**Volume per atom and net spin moment per atom of crystals that contain iron**

We look at the volume per atom and net spin moment per atom of 7 crystals that contain iron. The numbers are calculated, not measured. The method is PBE, and the program is VASP. The mean atomic mass is not a calculated result. It follows directly from the formula.

| crystal | volume per atom (Å³) | mean atomic mass (u) | net moment per atom (μB) |
|---|---|---|---|
| Al7Fe6Au13 (R-3) | 16.00 | 118.64 | 0.0 |
| LaFeSb3 (Pbcm) | 24.73 | 112.01 | 0.3 |
| Fe5Hg3Ge2 (Cmcm) | 16.12 | 102.63 | 1.2 |
| Sc5FeSb9 (P4/n) | 23.93 | 91.76 | 0.0 |
| Fe6Sn4C (P6_3/mmc) | 14.95 | 74.72 | 0.0 |
| Sc3Fe5C2 (P4/mbm) | 11.82 | 43.81 | 0.2 |
| NaAlFe3Si (Immm) | 14.73 | 40.93 | 1.0 |

For these crystals, the mean atomic mass and the net spin moment per atom appear unrelated.